The table below lists the surface energy and mean nearest-neighbour distance of 8 films that contain carbon, all calculated with MACE-MPA-0 in MACE.

| crystal | crystal structure | film | surface energy (J/m²) | mean nearest-neighbour distance (Å) |
|---|---|---|---|---|
| K2PtC2(11-20) | P-3m1 | 12.7 Å | 0.336 | 2.0775 |
| Si2GeC(11-20) | P3m1 | 6.9 Å | 0.715 | 2.0128 |
| HfNbC2(110) | P4/mmm | 4.6 Å | 1.906 | 2.1855 |
| ZrTaC2(110) | P4/mmm | 4.6 Å | 2.020 | 2.1840 |
| Nb2MoCN2(11-20) | P-6m2 | 4.4 Å | 2.226 | 2.0681 |
| Zr2Hf2CN3(11-20) | P-3m1 | 4.7 Å | 2.489 | 2.1342 |
| ZrNbCN(11-20) | R3m | 4.8 Å | 2.696 | 2.1888 |
| LiC6(10-10) | P6/mmm | 11.2 Å | 3.660 | 1.5113 |

The mean nearest-neighbour distance ranges from 1.5113 Å for LiC6(10-10) to 2.1888 Å for ZrNbCN(11-20). Between the surface energy and the mean nearest-neighbour distance there is no clear relation in this table.